For 8 crystals of three elements, the effective electron mass and band gap were calculated with r2SCAN in the unnamed plane-wave code. The results are given in the following table. The crystal structures used here had previously been relaxed with r2SCAN+D3(BJ).

```
crystal  structure  electron mass (mₑ)  band gap (eV)
MgSn3O4       Pmm2                0.41            0.6
AlAuF4        Cmmm                0.81            0.9
Al2PN        P-6m2                0.21            1.0
B2PN          Amm2                0.47            1.1
ScAuF4        Cmmm                0.74            1.2
Hf3SeS5         R3                0.60            1.3
ScSiSe3        R-3                0.90            1.5
NbBr3O        C2/m                2.07            1.6
```

A tendency is apparent: where the band gap is larger, the effective electron mass is usually larger as well. One exception is B2PN, compared with AlAuF4. Although the band gap of B2PN is larger (1.1 eV against 0.9 eV), its effective electron mass (0.47 mₑ) is smaller than that of AlAuF4 (0.81 mₑ). Of the crystals in the table, NbBr3O has the largest band gap, at 1.6 eV, and MgSn3O4 has the smallest, at 0.6 eV.